## Formation energy, density and lattice parameter a for a set of crystals with the antifluorite structure that contain tin

The table below gives the formation energy, density and lattice parameter a of 6 crystals with the antifluorite structure that contain tin. All values were calculated with r2SCAN in VASP.

| crystal | formation energy (eV/atom) | density (g/cm³) | a (Å) |
|---|---|---|---|
| In2Sn | 0.053 | 6.3 | 7.177 |
| Mg2Sn | -0.260 | 3.6 | 6.750 |
| Al2Sn | 0.386 | 3.9 | 6.639 |
| Si2Sn | 0.896 | 4.2 | 6.523 |
| Ag2Sn | 0.181 | 8.2 | 6.475 |
| Sn2C | 1.491 | 6.6 | 6.315 |

In most cases, the crystals with a larger lattice parameter a are those with a lower formation energy. One exception is In2Sn. Its lattice parameter a is larger than that of Mg2Sn (7.177 Å against 6.750 Å), and still its formation energy, at 0.053 eV/atom, is higher than that of Mg2Sn, at -0.260 eV/atom. Of the crystals in the table, Sn2C has the highest formation energy (1.491 eV/atom) and Mg2Sn the lowest (-0.260 eV/atom).